Calculated values: electron affinity and minimum direct gap of films that contain oxygen

Calculations with PBE0@PBE in GPAW 26.7.0 supplied the electron affinity and minimum direct gap of the 11 films that contain oxygen shown in the table. The calculations start from structures that had already been relaxed with PBE.

```json
[
  {"crystal": "MgZnO2(11-20)", "crystal structure": "P3m1", "film": "4.9 Å", "electron affinity (eV)": 2.887, "minimum direct gap (eV)": 4.6},
  {"crystal": "AlGaWO6(100)", "crystal structure": "P-42_1m", "film": "6.9 Å", "electron affinity (eV)": 4.784, "minimum direct gap (eV)": 4.7},
  {"crystal": "Li2NbBiO6(11-20)", "crystal structure": "R-3", "film": "10.5 Å", "electron affinity (eV)": 5.945, "minimum direct gap (eV)": 3.0},
  {"crystal": "Si5Se2O8(0001)", "crystal structure": "–", "film": "9 Å, Se at the surface", "electron affinity (eV)": 3.272, "minimum direct gap (eV)": 4.3},
  {"crystal": "Mg2CdO3(010)", "crystal structure": "Immm", "film": "6.7 Å", "electron affinity (eV)": 2.680, "minimum direct gap (eV)": 4.0},
  {"crystal": "HfSnO4(001)", "crystal structure": "P2_1/c", "film": "8.1 Å", "electron affinity (eV)": 3.621, "minimum direct gap (eV)": 4.6},
  {"crystal": "ZnP2O6(001)", "crystal structure": "C2/c", "film": "4.7 Å", "electron affinity (eV)": 4.620, "minimum direct gap (eV)": 5.4},
  {"crystal": "Cs2O(11-20)", "crystal structure": "R-3m", "film": "8.5 Å", "electron affinity (eV)": 0.951, "minimum direct gap (eV)": 2.6},
  {"crystal": "GeO2(0001)", "crystal structure": "P3_121", "film": "9.6 Å", "electron affinity (eV)": 3.979, "minimum direct gap (eV)": 6.1},
  {"crystal": "SrCO3(110)", "crystal structure": "Pnma", "film": "11.2 Å", "electron affinity (eV)": 1.487, "minimum direct gap (eV)": 5.9},
  {"crystal": "NaSbO3(10-11)", "crystal structure": "R-3", "film": "9.0 Å", "electron affinity (eV)": 3.761, "minimum direct gap (eV)": 4.3}
]
```

GeO2(0001) shows the largest minimum direct gap in the table (6.1 eV), while Cs2O(11-20) shows the smallest minimum direct gap (2.6 eV). No consistent trend connects the electron affinity with the minimum direct gap in this table.